### Results for crystals of space group P4mm that contain silicon: density, lattice parameter a and formation energy

This table collects density, lattice parameter a and formation energy for 11 crystals of space group P4mm that contain silicon, all obtained from PET-OMAD-S calculations in UPET.

```
crystal     density (g/cm³)  a (Å)  formation energy (eV/atom)
CaSc2Si2              2.139   4.80                      -0.265
Na2Zn2SiSe            3.852   4.13                      -0.343
Hf2Si2PCl             8.035   3.53                      -0.930
Hf2Si2PI              8.084   3.54                      -0.705
TaVSi2As2             8.102   3.43                      -0.552
Hf2Si2PBr             8.438   3.56                      -0.833
WMoSi3Ge              8.817   3.22                      -0.409
WMoSi2Ge2             9.457   3.25                      -0.310
AlW2Si3               9.637   3.22                      -0.382
W3MoSi5Ge3            9.995   3.24                      -0.323
Hf3SiCN3             11.364   3.16                      -1.195
```

Most crystals with a larger lattice parameter a show a lower density. Compare Hf2Si2PBr and Hf2Si2PCl. The lattice parameter a is 3.56 Å for Hf2Si2PBr and 3.53 Å for Hf2Si2PCl, and the density is 8.438 g/cm³ for Hf2Si2PBr and 8.035 g/cm³ for Hf2Si2PCl. The crystal with the larger lattice parameter a thus has the higher density, against the tendency.